## Electron affinity and band gap of films that contain sulfur

CP2K was used to calculate electron affinity and band gap at the LDA level for 13 films that contain sulfur, and the table reports the values obtained. Structures used in these calculations had been relaxed with PBE.

| crystal | crystal structure | film | electron affinity (eV) | band gap (eV) |
|---|---|---|---|---|
| Zn2Hg2TeSe2S(11-20) | R3m | 10.7 Å | 4.770 | 0.8 |
| In2SeS(100) | Pmn2_1 | 8.2 Å | 4.628 | 1.2 |
| ZnCd3Se2S2(010) | Cm | 10.4 Å | 4.593 | 1.3 |
| Ge5Te3SeS(010) | Cm | 6.2 Å | 4.423 | 0.8 |
| Na2Bi2TeS3(010) | Cm | 6.3 Å | 4.399 | 0.4 |
| Ga2SeS2(100) | Imm2 | 5.6 Å | 4.361 | 1.5 |
| Ge5Te4S(010) | Cm | 8.3 Å | 4.197 | 0.8 |
| MgPbSeS(11-20) | R3m | 6.1 Å | 4.150 | 0.6 |
| Zn4TeSeS2(010) | Cm | 10.1 Å | 3.971 | 1.8 |
| GaCuSeS(010) | Cc | 3.9 Å | 3.893 | 1.9 |
| Zn5Te2Se2S(11-20) | R3m | 6.2 Å | 3.889 | 1.8 |
| ZnS(11-20) | R3m | 5.8 Å | 3.759 | 2.5 |
| Na2SO4(001) | Fddd | 15.6 Å | 2.696 | 4.4 |

A larger band gap is mostly accompanied by a smaller electron affinity. The tendency does not hold for ZnCd3Se2S2(010) compared with MgPbSeS(11-20). Although the band gap of ZnCd3Se2S2(010) is larger (1.3 eV against 0.6 eV), its electron affinity, 4.593 eV, is larger than the 4.150 eV of MgPbSeS(11-20). For the subset of 9 crystals that contain selenium, the average electron affinity is 4.298 eV. The complementary subset averages 3.763 eV.